Table of band gaps for crystals of space group P-3m1 that contain oxygen

The table below lists the band gaps of 9 crystals of space group P-3m1 that contain oxygen, as calculated with TPSS in VASP. All structures were relaxed beforehand with PBEsol, and these geometries were kept for the present calculations. The column of mean atomic mass is given for reference and follows from the formula alone.

\begin{tabular}{lrr}
\hline
crystal & mean atomic mass (u) & band gap (eV) \\
\hline
Ce2TiO6 & 47.12 & 1.170 \\
Ce2HfO6 & 61.64 & 1.807 \\
Hf2TiO6 & 55.65 & 2.017 \\
LaAl2BiO6 & 49.78 & 2.222 \\
Mg2ZnO3 & 27.00 & 3.174 \\
LaYAl2O6 & 37.78 & 3.622 \\
BaLi2MgP2O8 & 26.10 & 5.258 \\
Rb2BaMgP2O8 & 37.32 & 5.549 \\
K2BaMgP2O8 & 30.70 & 5.753 \\
\hline
\end{tabular}

When the crystals are compared in pairs, the one with the higher mean atomic mass usually has the smaller band gap. This does not hold for Hf2TiO6 compared with Ce2TiO6. With a higher mean atomic mass, 55.65 u versus 47.12 u, Hf2TiO6 nonetheless has a larger band gap, 2.017 eV versus 1.170 eV. Rb2BaMgP2O8 and Mg2ZnO3 likewise depart from the tendency. The mean atomic mass of Rb2BaMgP2O8 is higher (37.32 u versus 27.00 u), but its band gap of 5.549 eV is larger than the 3.174 eV obtained for Mg2ZnO3. The band gaps range from 1.170 eV for Ce2TiO6 to 5.753 eV for K2BaMgP2O8. Averaged over the 3 crystals that contain phosphorus, the band gap is 5.520 eV. For the remaining crystals the mean is 2.335 eV.